# Selected films with (100) faces: calculated minimum direct gap, ionisation energy and electron affinity

Values of minimum direct gap, ionisation energy and electron affinity are given for 16 films with (100) faces. They were obtained from optB86b-vdW calculations run in VASP 6.6.1. All calculations use structures previously relaxed with PBEsol.

```json
[
  {"crystal": "Si2Ge3Sn(100)", "crystal structure": "I-4m2", "film": "8.1 Å, H-capped", "minimum direct gap (eV)": 0.9, "ionisation energy (eV)": 4.5, "electron affinity (eV)": 3.639},
  {"crystal": "Al3AsP2(100)", "crystal structure": "–", "film": "8 Å, As at the surface", "minimum direct gap (eV)": 1.6, "ionisation energy (eV)": 5.8, "electron affinity (eV)": 4.478},
  {"crystal": "Pb5TeSe4(100)", "crystal structure": "C2/m", "film": "18.9 Å", "minimum direct gap (eV)": 0.5, "ionisation energy (eV)": 4.6, "electron affinity (eV)": 4.117},
  {"crystal": "NaN3(100)", "crystal structure": "C2/m", "film": "11.8 Å", "minimum direct gap (eV)": 4.1, "ionisation energy (eV)": 5.7, "electron affinity (eV)": 1.602},
  {"crystal": "YNbO4(100)", "crystal structure": "P2_1", "film": "15.3 Å", "minimum direct gap (eV)": 2.6, "ionisation energy (eV)": 7.0, "electron affinity (eV)": 4.414},
  {"crystal": "TiO2(100)", "crystal structure": "P4_2/mnm", "film": "9.2 Å", "minimum direct gap (eV)": 2.4, "ionisation energy (eV)": 7.9, "electron affinity (eV)": 5.441},
  {"crystal": "Al6AsP4N(100)", "crystal structure": "–", "film": "8 Å, N at the surface", "minimum direct gap (eV)": 1.6, "ionisation energy (eV)": 5.4, "electron affinity (eV)": 4.081},
  {"crystal": "Sr2SeO3(100)", "crystal structure": "–", "film": "10 Å, Se at the surface", "minimum direct gap (eV)": 1.3, "ionisation energy (eV)": 5.1, "electron affinity (eV)": 3.791},
  {"crystal": "Sr2SO3(100)", "crystal structure": "–", "film": "10 Å, S at the surface", "minimum direct gap (eV)": 1.8, "ionisation energy (eV)": 5.3, "electron affinity (eV)": 3.495},
  {"crystal": "AlIn2Cu3O6(100)", "crystal structure": "–", "film": "14 Å, O at the surface", "minimum direct gap (eV)": 0.2, "ionisation energy (eV)": 5.9, "electron affinity (eV)": 5.684},
  {"crystal": "ZnCd4Se2S3(100)", "crystal structure": "Imm2", "film": "8.2 Å", "minimum direct gap (eV)": 1.6, "ionisation energy (eV)": 6.0, "electron affinity (eV)": 4.380},
  {"crystal": "YVO4(100)", "crystal structure": "I4_1/amd", "film": "10.7 Å", "minimum direct gap (eV)": 3.0, "ionisation energy (eV)": 7.4, "electron affinity (eV)": 4.691},
  {"crystal": "Ga2O3(100)", "crystal structure": "C2/m", "film": "11.9 Å", "minimum direct gap (eV)": 2.3, "ionisation energy (eV)": 7.2, "electron affinity (eV)": 4.928},
  {"crystal": "Al6SbAsP4(100)", "crystal structure": "–", "film": "8 Å, Sb at the surface", "minimum direct gap (eV)": 1.5, "ionisation energy (eV)": 5.6, "electron affinity (eV)": 4.433},
  {"crystal": "SrO2(100)", "crystal structure": "–", "film": "10 Å, O at the surface", "minimum direct gap (eV)": 2.2, "ionisation energy (eV)": 4.2, "electron affinity (eV)": 1.991},
  {"crystal": "PbCl2(100)", "crystal structure": "Pnma", "film": "15.1 Å", "minimum direct gap (eV)": 2.9, "ionisation energy (eV)": 5.8, "electron affinity (eV)": 3.071}
]
```

Crystals with a larger electron affinity tend to have a higher ionisation energy. An exception is Pb5TeSe4(100): its electron affinity is larger than that of NaN3(100) (4.117 eV against 1.602 eV), yet its ionisation energy is lower (4.6 eV against 5.7 eV). Within the table, the 3 crystals that contain strontium show a mean ionisation energy of 4.9 eV, compared with 6.1 eV for those that do not. No crystal in the table exceeds TiO2(100) in ionisation energy (7.9 eV), and none falls below SrO2(100) (4.2 eV).